Using LAK in VASP 6.6.1, we obtain the lattice parameter a, minimum direct gap and density of 7 crystals with the half-Heusler structure that contain silicon. The table below lists the results.

```
crystal  a (Å)  minimum direct gap (eV)  density (g/cm³)
LiAlSi    5.92                    2.067            1.988
LiGaSi    5.91                    1.633            3.368
LiInSi    6.30                    1.353            3.978
TiNiSi    5.60                    1.715            5.101
TiPtSi    5.90                    2.120            8.748
HfNiSi    5.80                    1.673            9.021
HfPtSi    6.10                    2.682           11.762
```

In this table, the lattice parameter a does not follow the density in any clear way. The mean lattice parameter a is 6.04 Å among the 3 crystals that contain lithium and 5.85 Å among the others.